The table below has 8 films with (110) faces in it. The columns are surface energy and mean nearest-neighbour distance. None of it is measured. It all comes from PET-OMat-S runs in UPET.

```
crystal       crystal structure   film  surface energy (J/m²)  mean nearest-neighbour distance (Å)
HgCdTe2(110)             Pmc2_1  8.0 Å                  0.119                                2.800
InBi(110)           zinc blende  4.8 Å                  0.217                                2.941
DyMg(110)             CsCl type  5.3 Å                  0.862                                3.222
Zr2CN(110)               P4/mmm  9.3 Å                  1.280                                2.263
HfTiCN(110)              P4/mmm  4.5 Å                  1.379                                2.107
Al4W(110)                  I4/m  4.6 Å                  1.573                                2.649
Ti3Mo4(110)                C2/m  4.2 Å                  2.375                                2.456
Ti2N(110)              I4_1/amd  5.8 Å                  2.525                                1.981
```

The surface energy runs from 0.119 J/m² for HgCdTe2(110) up to 2.525 J/m² for Ti2N(110). The mean nearest-neighbour distance and the surface energy mostly pull in opposite directions. The crystals with the larger mean nearest-neighbour distance tend to have the lower surface energy.

The trend isn't perfect. Compare DyMg(110) with HgCdTe2(110). Mean nearest-neighbour distance: 3.222 Å and 2.800 Å. Surface energy: 0.862 J/m² and 0.119 J/m². So DyMg(110) has the larger mean nearest-neighbour distance, but its surface energy is higher. One more case is Al4W(110) against Zr2CN(110). The mean nearest-neighbour distance goes 2.649 Å for Al4W(110) and 2.263 Å for Zr2CN(110). The surface energy goes 1.573 J/m² for Al4W(110) and 1.280 J/m² for Zr2CN(110). So Al4W(110) has the larger mean nearest-neighbour distance, but its surface energy is higher. Now group them. Crystals that contain titanium: 3 of them, mean surface energy 2.093 J/m². All the others: mean surface energy 0.810 J/m².